### Maximum zone-centre phonon frequency without LO shift, volume per atom and minimum optical phonon frequency for crystals of space group P4/nmm

The table below lists the maximum zone-centre phonon frequency without LO shift, volume per atom and minimum optical phonon frequency of 16 crystals of space group P4/nmm, all calculated with MACE-MPA-0 in MACE 0.3.16.

```
crystal   max. phonon at Γ, no LO shift (cm⁻¹)  volume per atom (Å³)  min. optical phonon at Γ (cm⁻¹)
NbVC                                       604                12.313                            157.2
CaClF                                      329                17.414                            125.5
VMnP                                       360                11.776                            116.9
HfAg                                       151                19.390                            112.4
ScInN2                                     589                12.282                            103.1
WMoSi4                                     402                13.538                             88.4
Al4CoNi                                    303                15.048                             88.1
CoAg                                       216                14.677                             74.7
LaCrSi                                     299                21.039                             72.1
SmAuSi                                     244                21.885                             60.4
CoNiGe4                                    225                15.567                             60.0
ZrPtGe2                                    218                17.653                             54.9
CrWN                                       456                10.928                             54.7
GdAuSb2                                    128                24.768                             46.7
PdIrGe                                     269                16.117                             35.8
CaHf2Pb2                                   138                28.450                             27.8
```

Crystals with a larger volume per atom mostly have a lower maximum zone-centre phonon frequency without LO shift. Not every pair follows this. Although LaCrSi has a larger volume per atom than CoAg (21.039 Å³ against 14.677 Å³), its maximum zone-centre phonon frequency without LO shift is higher (299 cm⁻¹ against 216 cm⁻¹). The largest volume per atom in the table is that of CaHf2Pb2, at 28.450 Å³. At the other end stands CrWN, with 10.928 Å³.